Calculations with PBE, run in VASP, supply the density, band gap and mean nearest-neighbour distance of the 8 crystals that contain sulfur in the table. The mean atomic mass in the table follows from the formula and not from the calculations.

```
crystal    structure  density (g/cm³)  band gap (eV)  mean atomic mass (u)  mean nearest-neighbour distance (Å)
SnTeS          F-43m             5.18            0.0                    93                                2.746
In2CuSbS2      I-4m2             5.04            0.0                    80                                2.523
HfSi2GeS8       P3m1             1.85            0.0                    47                                2.154
CdSiCS          P3m1             4.80            0.6                    46                                2.103
Li3LaCS         P3m1             3.78            1.6                    34                                2.376
Li4GeS4         Cmcm             2.22            2.1                    25                                2.317
Li2MgSiS4     Pmn2_1             1.97            3.4                    24                                2.245
Li4TiS3O      Cmc2_1             2.06            1.8                    21                                2.095
```

The mean atomic mass and the band gap mostly move in opposite directions in this table. One exception involves Li4GeS4 and Li4TiS3O. Although Li4GeS4 has the higher mean atomic mass, with 25 u against 21 u, its band gap of 2.1 eV is larger than that of Li4TiS3O, 1.8 eV. Averaged over the 4 crystals that contain lithium, the band gap comes to 2.2 eV, compared with 0.1 eV for the rest.

The densities from PBE usually come out slightly too low, because the volumes it gives are slightly larger than measured.